## Minimum direct gaps: calculated values for crystals of space group C2/m that contain nitrogen

This table gives calculated values of the minimum direct gaps for 6 crystals of space group C2/m that contain nitrogen, obtained with r2SCAN+rVV10 in VASP. Structural relaxation preceded the calculations and was done with PBEsol. The mean atomic masses are determined by the formulas, not by the calculations.

| crystal | minimum direct gap (eV) | mean atomic mass (u) |
|---|---|---|
| Y6ScGaN8 | 1.0 | 47.51 |
| ScInN2 | 1.6 | 46.95 |
| Sc2InN3 | 1.4 | 41.13 |
| YSc2N3 | 0.7 | 36.81 |
| Y2Sc5N7 | 1.0 | 35.76 |
| Sc5Al2N7 | 1.7 | 26.91 |

The minimum direct gap ranges from 0.7 eV for YSc2N3 to 1.7 eV for Sc5Al2N7. Knowing the mean atomic mass of a crystal in this table does not allow a useful estimate of its minimum direct gap. The mean minimum direct gap is 0.9 eV for the 3 crystals that contain yttrium and 1.6 eV for all others. The mean atomic mass hardly differs between Y6ScGaN8 and ScInN2, 47.51 u against 46.95 u, whereas the minimum direct gap differs clearly, 1.0 eV against 1.6 eV.